Each row is one of 9 crystals that contain platinum, with its calculated net spin moment per atom, density of states near the Fermi level and Fermi velocity. The method was r2SCAN+rVV10, and the program was VASP. The structures were relaxed beforehand with PBE.

```
crystal   structure  net moment per atom (μB)  DOS within 0.2 eV of the Fermi level (states/eV per atom)  mean Fermi velocity (×10⁵ m/s)
AlCoPt         P3m1                      0.48                                                        0.8                            3.18
FeNiPdPt       Pmmm                      1.26                                                        0.6                            3.76
FeCoNiPt       Pmmm                      1.50                                                        0.5                            4.36
CoPt         P4/mmm                      1.21                                                        0.8                            4.44
Ni2PdPt        P2/m                      0.59                                                        0.6                            4.55
CoPt      CsCl type                      1.21                                                        0.8                            4.59
Fe2PdPt      I4/mmm                      1.78                                                        0.6                            4.68
FePt         P4/mmm                      1.77                                                        0.6                            5.51
MnPt         P4/mmm                      2.28                                                        0.2                            9.33
```

The highest Fermi velocity belongs to MnPt (9.33 ×10⁵ m/s), and the lowest Fermi velocity to AlCoPt (3.18 ×10⁵ m/s). Net spin moment per atom and Fermi velocity go together, as a rule. A larger net spin moment per atom mostly comes with a higher Fermi velocity. Compare FeNiPdPt with Ni2PdPt. The net spin moment per atom is 1.26 μB for FeNiPdPt and 0.59 μB for Ni2PdPt. The Fermi velocity is 3.76 ×10⁵ m/s and 4.55 ×10⁵ m/s. So FeNiPdPt has the larger net spin moment per atom and yet the lower Fermi velocity.